Crystals of space group P3m1: minimum optical phonon frequency and lattice parameter a

Using rev-vdW-DF2 in CP2K 2026.2, we obtained the minimum optical phonon frequency and lattice parameter a of 8 crystals of space group P3m1. The table shows them.

```
crystal,min. optical phonon at Γ (cm⁻¹),a (Å)
MoSnTe4,17,3.8858
WMoSe2S2,20,3.2427
NbMoSe3S,23,3.3606
ZnCd3Te4,27,4.5851
SiGe3,47,4.0090
SiGe,55,3.9564
SrAlGeH,122,4.2716
MoSeS,147,3.2663
```

- Lattice parameter a and minimum optical phonon frequency vary without a clear pattern across the table.
- The highest minimum optical phonon frequency in the table belongs to MoSeS (147 cm⁻¹). The lowest minimum optical phonon frequency belongs to MoSnTe4 (17 cm⁻¹).
- Compare WMoSe2S2 and MoSeS. Their lattice parameters a, 3.2427 Å and 3.2663 Å, are almost equal. Their minimum optical phonon frequencies, 20 cm⁻¹ and 147 cm⁻¹, are clearly different.